### Calculated mean nearest-neighbour distance, density of states near the Fermi level and work function for films with (110) faces that contain silicon

The mean nearest-neighbour distance, density of states near the Fermi level and work function given here for 9 films with (110) faces that contain silicon were obtained by calculation, using PBEsol as implemented in the unnamed code.

| crystal | crystal structure | film | mean nearest-neighbour distance (Å) | DOS within 0.2 eV of the Fermi level (states/eV per atom) | work function (eV) |
|---|---|---|---|---|---|
| Zr3Si(110) | P4_2/n | 7.7 Å | 2.74 | 1.06 | 3.454 |
| ScVSi4(110) | – | 8 Å, Sc at the surface | 2.47 | 0.66 | 3.904 |
| Ti7Ru14Si5Pb2(110) | – | 15 Å, Pb at the surface | 2.54 | 0.48 | 4.192 |
| HfTiSi4(110) | F222 | 4.2 Å | 2.46 | 0.47 | 3.651 |
| Al6Rh5Ru5Si4(110) | – | 10 Å, Si at the surface | 2.51 | 0.46 | 5.007 |
| NbNiSi(110) | half-Heusler | 9.9 Å | 2.37 | 0.43 | 4.625 |
| WSi2(110) | I4/mmm | 20.4 Å | 2.56 | 0.33 | 4.356 |
| Ti7Ru14Si5Ge2(110) | – | 15 Å, Ge at the surface | 2.54 | 0.32 | 4.395 |
| Fe5Ru2Si7(110) | – | 14 Å, Ru at the surface | 2.35 | 0.30 | 4.959 |

The work function and the density of states near the Fermi level tend to run in opposite directions here: a larger work function usually comes with a lower density of states near the Fermi level. Not every pair follows the trend. Al6Rh5Ru5Si4(110), whose work function is larger than that of Ti7Ru14Si5Ge2(110) (5.007 eV versus 4.395 eV), has a density of states near the Fermi level of 0.46 states/eV per atom, which is higher than the 0.32 states/eV per atom found for Ti7Ru14Si5Ge2(110). Of all crystals in the table, Zr3Si(110) has the highest density of states near the Fermi level (1.06 states/eV per atom) and Fe5Ru2Si7(110) the lowest (0.30 states/eV per atom).